### Band gaps across crystals that contain silicon

Here are 19 crystals that contain silicon. We calculated their band gaps with AM05, using ABINIT 10.8.3. Structures first, then these numbers. The structures were relaxed with PBEsol. Don't count the mean atomic mass as a result. It comes from the formula alone.

```
crystal                mean atomic mass (u)  band gap (eV)
SiO2 (P3_221)                            20            5.9
SiO2 (P3_121)                            20            5.9
Mg2SiO4 (Pnma)                           20            4.8
TiSiO4 (Cmcm)                            23            1.7
Si3GeO8 (C2/m)                           24            3.8
MgSiS3 (Cc)                              30            2.7
Mg4HfSiO8 (F-43m)                        31            4.4
MgZnSi2S6 (P1)                           34            2.6
Si3GeSn2N8 (Pm)                          36            2.0
SiGe3C4 (P-43m)                          37            1.7
Si4PbC5 (I-4m2)                          38            0.8
LuYSi2O7 (C2)                            39            4.9
HfSi3GeSnN8 (Pm)                         40            1.9
Hf2Si3GeN8 (Pm)                          45            2.2
SiGe (I-4m2)                             50            0.0
Hf2SiSnO8 (I-4m2)                        53            3.6
ZnSiSbAs (I2_12_12_1)                    73            0.3
ZnSiBiSb (I2_12_12_1)                   106            0.0
PtSi (zinc blende)                      112            0.0
```

The band gap and the mean atomic mass mostly pull in opposite directions. The crystals with the larger band gap tend to have the lower mean atomic mass. Here's an exception. The band gap of LuYSi2O7, 4.9 eV, is larger than the 1.7 eV of TiSiO4. Even so, the mean atomic mass of LuYSi2O7 is higher: 39 u, where TiSiO4 has 23 u. One more case is Hf2SiSnO8 against SiGe3C4. The band gap goes 3.6 eV for Hf2SiSnO8 and 1.7 eV for SiGe3C4. The mean atomic mass goes 53 u for Hf2SiSnO8 and 37 u for SiGe3C4. So Hf2SiSnO8 has the larger band gap, but its mean atomic mass is higher. There are 8 crystals here that contain oxygen. On average their band gap is 4.4 eV, against 1.3 eV for the remaining ones. With AM05, the band gaps usually come out too small compared to measurement. A caveat. Not all of these crystals may be makeable. This kind of calculation does not say. Some are known only on paper.